Let me start with what is in the table: 14 point defects in crystals that contain silicon and their defect formation energy and maximum shift of a host atom, each value from a UPET calculation with PET-OMat-S.

| crystal | crystal structure | defect | defect formation energy (eV) | max. shift of a host atom (Å) |
|---|---|---|---|---|
| Co2SiGe | P2_1 | Co vacancy (next to 6 Co, 3 Ge and 4 Si), cell of 31 atoms | 1.089 | 0.11 |
| TiPtSi2 | Pm | Pt-on-Ti antisite (site 2 of 4), cell of 32 atoms | -0.628 | 0.14 |
| TiSi2 | Cmcm | B interstitial, cell of 31 atoms | 2.025 | 0.25 |
| Si7C | Cm | C-on-Si antisite (site 3 of 7), cell of 32 atoms | 2.403 | 0.33 |
| SiO2 | P4_2/mnm | Si vacancy, −3.6% biaxial strain in the (001) plane, cell of 23 atoms | 13.686 | 0.13 |
| Li2Si | R-3m | Si vacancy, cell of 23 atoms | 0.927 | 0.56 |
| TiSi | Pnma | Ti interstitial, cell of 33 atoms | 4.996 | 2.24 |
| Si5Ge3Sn2 | Cm | Sn vacancy (next to 4 Ge), cell of 29 atoms | 2.071 | 0.56 |
| SiGe6Sn5 | P31m | Sn vacancy (site 2 of 2), cell of 35 atoms | 1.890 | 2.44 |
| HfSiO4 | I4_1/a | Hf-on-Si antisite, cell of 24 atoms | -1.144 | 0.27 |
| ZrSiC2 | Pmc2_1 | C-on-Si antisite, cell of 32 atoms | 2.854 | 0.53 |
| SiSnC2 | P3m1 | Sn vacancy (site 2 of 2), cell of 31 atoms | 5.437 | 0.11 |
| HfCoNiSi2 | I-4m2 | Hf vacancy, cell of 24 atoms | 3.639 | 0.07 |
| SiGe | I-4m2 | Si-on-Ge antisite (next to 2 Ge and 2 Si), −0.8% biaxial strain in the (001) plane, cell of 30 atoms | -0.093 | 0.04 |

Nothing in the table has a defect formation energy above that of the Si vacancy in SiO2, 13.686 eV, or below that of the Hf-on-Si antisite in HfSiO4, -1.144 eV. Here the maximum shift of a host atom doesn't say much about the defect formation energy, and the two don't line up in any clear way.